The volume per atom, shear modulus, bulk modulus and formation energy in this table were calculated for 8 crystals of space group Amm2 with PET-OMAD-S. The calculations were run in UPET.

| crystal | volume per atom (Å³) | shear modulus (GPa) | bulk modulus (GPa) | formation energy (eV/atom) |
|---|---|---|---|---|
| Sc3ZrB2C4 | 11.52 | 75.61 | 150.71 | -0.66 |
| Zr2Ti2SiGe | 17.61 | 65.01 | 118.66 | -0.74 |
| La2ZnSi | 25.51 | 34.42 | 56.91 | -0.55 |
| Sr2Mg5Pt5 | 19.91 | 33.74 | 77.15 | -0.63 |
| ZrTiCu2 | 15.41 | 25.35 | 122.88 | -0.08 |
| Zn7HgTe2Se6 | 24.45 | 23.99 | 56.55 | -0.53 |
| Ca2GaIn | 27.11 | 22.64 | 34.18 | -0.47 |
| Zn3Pt3SiSn | 15.22 | 14.20 | 140.20 | -0.31 |

Where the formation energy is higher, the shear modulus is mostly lower. For ZrTiCu2 (formation energy -0.08 eV/atom, shear modulus 25.35 GPa) and Ca2GaIn (formation energy -0.47 eV/atom, shear modulus 22.64 GPa), the tendency fails: the higher formation energy belongs to ZrTiCu2, yet its shear modulus is higher.